Computed net spin moments per atom of crystals that contain germanium

In this experiment 11 crystals that contain germanium were calculated with optB86b-vdW in VASP, and their net spin moments per atom are set out below. Structural relaxation preceded these calculations and was done with PBEsol. The mean atomic mass is fixed by the composition and is not an outcome of the calculations.

| crystal | structure | mean atomic mass (u) | net moment per atom (μB) |
|---|---|---|---|
| FeSiGe | Cmmm | 52.2 | 0.3 |
| FeGe | P6/mmm | 64.2 | 0.6 |
| YNb3Mn3Ge6 | P6mm | 74.5 | 0.4 |
| FeNiGe2 | P6/mmm | 64.9 | 0.3 |
| Ru4SiGe | P-6m2 | 84.2 | 0.2 |
| Fe3Ge | P6_3/mmc | 60.0 | 1.5 |
| Co4PtRu2Si2Ge2 | P3m1 | 75.9 | 0.0 |
| Co5Ru2Si2Ge2 | P3m1 | 63.5 | 0.2 |
| MgMnGe | P4/nmm | 50.6 | 0.6 |
| Mn2CoGe | F-43m | 60.4 | 0.7 |
| Co2Pt3Ru2Si2Ge2 | P3m1 | 100.6 | 0.2 |

Fe3Ge shows the largest net spin moment per atom in the table (1.5 μB), Co4PtRu2Si2Ge2 the smallest (0.0 μB). The net spin moment per atom and the mean atomic mass broadly run against each other: crystals whose net spin moment per atom is larger mostly have a lower mean atomic mass. FeGe and FeSiGe do not fit the pattern. With 0.6 μB, FeGe has a larger net spin moment per atom than FeSiGe with 0.3 μB, yet the mean atomic mass of FeGe (64.2 u) is higher than that of FeSiGe (52.2 u). A mean net spin moment per atom of 0.2 μB is found for the 5 crystals that contain silicon, and of 0.7 μB for the rest.